Crystals with the rock-salt structure: calculated lattice parameter a, elastic constant C11 and bulk modulus

The table lists the lattice parameter a, elastic constant C11 and bulk modulus of 10 crystals with the rock-salt structure, as calculated with PBE+D3 in CP2K.

```
crystal  a (Å)  C11 (GPa)  bulk modulus (GPa)
LiCl      5.09       62.2                34.3
SrO       5.17      178.3                88.2
LuS       5.34      279.6               108.5
CdS       5.46      138.8                80.9
NaCl      5.68       50.8                23.9
CdSe      5.69      125.8                69.5
AgBr      5.77       66.7                43.7
AgI       6.11       60.3                38.0
KCl       6.39       35.2                15.4
RbCl      6.75       30.0                12.9
```

The lowest elastic constant C11 was calculated for RbCl and the highest for LuS, with values of 30.0 GPa and 279.6 GPa respectively. A tendency is seen for the bulk modulus to rise with the elastic constant C11: a higher elastic constant C11 mostly goes with a higher bulk modulus. An exception is found in LiCl and AgI: the elastic constant C11 of LiCl is higher (62.2 GPa against 60.3 GPa), yet its bulk modulus is lower (34.3 GPa against 38.0 GPa). The elastic constant C11 is seen to fall at every step of the series LiCl 62.2 GPa, NaCl 50.8 GPa, KCl 35.2 GPa, RbCl 30.0 GPa, in which a single element is replaced by the next one down its group. Averaged over the 4 crystals that contain chlorine, the elastic constant C11 is 44.5 GPa, while the remaining crystals average 141.6 GPa.